This table lists Debye temperature, formation energy and Young's modulus for 7 crystals of space group Immm, all calculated with PET-OMAD-S in UPET 0.3.1.

| crystal | elastic Debye temperature (K) | formation energy (eV/atom) | Young's modulus (GPa) |
|---|---|---|---|
| Sn3SbAs2 | 222.20 | -0.0592 | 69.38 |
| CuAu3Sn2 | 175.28 | -0.1228 | 69.89 |
| MgPb2S3 | 259.93 | -0.8142 | 81.24 |
| ZrTa2C3 | 531.51 | -0.8215 | 391.62 |
| Hf2TaC3 | 517.72 | -0.9578 | 422.93 |
| Sc3In2N5 | 624.92 | -1.1609 | 283.88 |
| La2YS3 | 279.13 | -2.0785 | 84.48 |

Crystals with a higher formation energy mostly have a lower Debye temperature. One exception is ZrTa2C3 against La2YS3: ZrTa2C3 has the higher formation energy (-0.8215 eV/atom versus -2.0785 eV/atom), but its Debye temperature is higher, 531.51 K versus 279.13 K. The highest formation energy in the table belongs to Sn3SbAs2, at -0.0592 eV/atom, and the lowest to La2YS3, at -2.0785 eV/atom.